**Films that contain gallium: mean nearest-neighbour distance and minimum direct gap**

The mean nearest-neighbour distance and minimum direct gap in this table came from LDA calculations run in GPAW 26.7.0, one for each of the 13 films that contain gallium.

| crystal | crystal structure | film | mean nearest-neighbour distance (Å) | minimum direct gap (eV) |
|---|---|---|---|---|
| RbGaF4(100) | I-4m2 | 7.4 Å | 1.99 | 5.0 |
| GaCu2BSe4(100) | I-4 | 5.3 Å | 2.12 | 0.9 |
| BeGaAgS3(100) | P-1 | 9.7 Å | 2.15 | 0.7 |
| GaP(110) | – | 8 Å, P at the surface | 2.33 | 1.7 |
| GaCuSe2(110) | I-42d | 7.8 Å | 2.33 | 1.1 |
| GaAs(10-10) | wurtzite | 10.3 Å | 2.41 | 1.0 |
| GaAlAs2(010) | Cm | 7.9 Å | 2.41 | 1.6 |
| Ga3AlAs4(010) | Cm | 9.9 Å | 2.42 | 1.4 |
| Ga2SbAs(110) | – | 8 Å, Sb at the surface | 2.46 | 0.9 |
| AlGaSbAs(11-20) | P3m1 | 8.3 Å | 2.46 | 1.4 |
| Ga3Sb2As(100) | I-4m2 | 8.4 Å | 2.52 | 0.4 |
| GaAuTe2(11-20) | P3m1 | 4.4 Å | 2.57 | 1.8 |
| GaInSb2(11-20) | P3m1 | 8.8 Å | 2.65 | 1.1 |

We looked for a link between minimum direct gap and mean nearest-neighbour distance and, for these crystals, did not find a clear one. Of all the crystals, RbGaF4(100) had the largest minimum direct gap, 5.0 eV, and Ga3Sb2As(100) had the smallest minimum direct gap, 0.4 eV.